The ionisation energy and electron affinity of sheets that contain germanium

In this section we turn to 9 sheets that contain germanium, whose ionisation energy and electron affinity were calculated with SCAN using VASP and are set out in the table below. Before these calculations were made, the structures had been relaxed with a different method, PBE.

| crystal | ionisation energy (eV) | electron affinity (eV) |
|---|---|---|
| GeTe | 4.379 | 3.5 |
| Ge4Te3Se | 4.424 | 3.5 |
| Ge2TeSe | 4.477 | 3.4 |
| Ge4TeSe3 | 4.546 | 3.4 |
| GeSe | 4.739 | 3.4 |
| Ge2NCl | 4.820 | 4.1 |
| GeSnBrN | 5.547 | 4.5 |
| Ge2BrN | 5.564 | 4.4 |
| CdGeCl6 | 8.149 | 5.2 |

A tendency can be seen between the two properties, in that a higher ionisation energy usually comes with a larger electron affinity. A departure from this tendency is seen for Ge4TeSe3 and GeTe. Of the two, Ge4TeSe3 has the higher ionisation energy, 4.546 eV compared with 4.379 eV, whereas its electron affinity, 3.4 eV, is smaller than the 3.5 eV of GeTe. GeSe and Ge4Te3Se form another such case. The ionisation energy of GeSe (4.739 eV) is higher than that of Ge4Te3Se (4.424 eV), and still the electron affinity of GeSe is smaller, at 3.4 eV compared with 3.5 eV.